For 14 crystals of space group Cm, the table gives the mean nearest-neighbour distances as calculated with PBEsol in VASP 6.6.1. Unlike the other columns, the mean atomic mass is not a calculated result but follows from the formula.

```
crystal,mean nearest-neighbour distance (Å),mean atomic mass (u)
TaNbV2P4,2.4198,62.5
ScAl2B5N8,1.6538,16.6
ScAl2GaO6,1.8403,26.5
Si9Sn,2.3672,37.1
Al2In3N5,1.9684,46.8
ScNbGe2Te8,2.7231,108.7
Si5Ge3PbC3,2.0505,50.1
Ba3SrHg2Bi4,3.1441,173.7
Ga4InSb2As3,2.5128,86.2
Si5GeC6,1.8889,23.8
Al6SbAs5,2.4729,54.9
Al3Ga2As2N3,2.1078,41.2
HfTa2NbC4,2.2264,85.2
SnPb5Se3S3,2.9447,124.0
```

Of all entries, Ba3SrHg2Bi4 shows the largest mean nearest-neighbour distance (3.1441 Å), while ScAl2B5N8 shows the smallest mean nearest-neighbour distance (1.6538 Å). Where the mean atomic mass is higher, the mean nearest-neighbour distance tends to be larger too. Compare Si5Ge3PbC3 and Si9Sn. The mean atomic mass of Si5Ge3PbC3 is higher, 50.1 u against 37.1 u, but its mean nearest-neighbour distance is smaller: 2.0505 Å against 2.3672 Å. Likewise, HfTa2NbC4 has a higher mean atomic mass than Al6SbAs5 (85.2 u against 54.9 u), and still its mean nearest-neighbour distance of 2.2264 Å is smaller than the 2.4729 Å we compute for Al6SbAs5.